# Sheets that contain mercury: mean nearest-neighbour distance and layer spacing

This table collects 8 sheets that contain mercury together with their mean nearest-neighbour distance and layer spacing. The values come from calculations with PBE+D3(BJ), run in Quantum ESPRESSO 7.5.

| crystal | form | mean nearest-neighbour distance (Å) | layer spacing (Å) |
|---|---|---|---|
| Hg6Si2O7 | 2 layers | 1.83 | 3.705 |
| Hg2SiO4 | 2 layers | 1.75 | 3.109 |
| CdHgCl4 | 2 layers | 2.66 | 5.876 |
| HgPbTe2 | 3 layers | 2.91 | 8.274 |
| CdHgBr4 | 2 layers | 2.81 | 6.326 |
| Hg2GeO4 | 2 layers | 1.85 | 3.207 |
| HgI2 | 2 layers | 2.84 | 6.258 |
| HgPBr | 2 layers | 2.38 | 5.144 |

Crystals with a larger mean nearest-neighbour distance mostly have a larger layer spacing as well. Hg2GeO4 and Hg6Si2O7 go against this. With 1.85 Å, Hg2GeO4 has the larger mean nearest-neighbour distance (for Hg6Si2O7 it is 1.83 Å), but the layer spacing of Hg2GeO4, 3.207 Å, is smaller than that of Hg6Si2O7, 3.705 Å. Of all the crystals in the table, HgPbTe2 has the largest layer spacing, 8.274 Å, and Hg2SiO4 has the smallest, 3.109 Å. The crystals that contain oxygen, 3 in all, have a mean layer spacing of 3.340 Å, while the other crystals have a mean of 6.376 Å.